**Table of density of states near the Fermi level, mean nearest-neighbour distance and work function for films that contain aluminium**

The table lists the density of states near the Fermi level, mean nearest-neighbour distance and work function of 14 films that contain aluminium. All values were calculated with PBE in VASP 6.6.1.

\begin{tabular}{lrrrrr}
\hline
crystal & crystal structure & film & DOS within 0.2 eV of the Fermi level (states/eV per atom) & mean nearest-neighbour distance (Å) & work function (eV) \\
\hline
AlRuW(11-20) & P3m1 & 5.7 Å & 0.817 & 2.544 & 4.27 \\
AlSb(100) & I-4m2 & 13.7 Å & 0.408 & 2.803 & 4.10 \\
TaAl2Ni(100) & I-4m2 & 5.7 Å & 0.736 & 2.613 & 4.30 \\
Al2Pt(110) & antifluorite & 12.6 Å & 0.427 & 2.537 & 4.49 \\
TiAl2(001) & I4\_1/amd & 6.0 Å & 0.444 & 2.744 & 4.25 \\
AlCoNi(110) & half-Heusler & 3.9 Å & 1.284 & 2.328 & 4.44 \\
Hf4AlSi3(10-10) & – & 13 Å, Al at the surface & 0.487 & 2.699 & 4.10 \\
BeAl2Ni3(010) & Cmmm & 18.0 Å & 0.482 & 2.356 & 4.63 \\
LaAl3Cu(100) & I4mm & 8.6 Å & 0.631 & 2.633 & 3.89 \\
Al3Ag2(001) & C2/m & 5.0 Å & 0.442 & 2.680 & 4.25 \\
ZnAl4Cu(100) & I422 & 6.2 Å & 0.265 & 2.525 & 4.32 \\
AlNi(110) & CsCl type & 10.2 Å & 0.506 & 2.468 & 4.77 \\
Al6Co2CuIr3(10-10) & P-3m1 & 3.6 Å & 0.574 & 2.425 & 4.38 \\
AlNiCu(100) & Imm2 & 6.9 Å & 0.576 & 2.472 & 4.33 \\
\hline
\end{tabular}

The mean nearest-neighbour distance ranges from 2.328 Å for AlCoNi(110) to 2.803 Å for AlSb(100). There is a negative tendency. Where the mean nearest-neighbour distance is larger, the work function is mostly smaller. Not every pair fits. For TiAl2(001) the mean nearest-neighbour distance is 2.744 Å and the work function is 4.25 eV. For LaAl3Cu(100) they are 2.633 Å and 3.89 eV. The work function of TiAl2(001) is larger, although its mean nearest-neighbour distance is larger.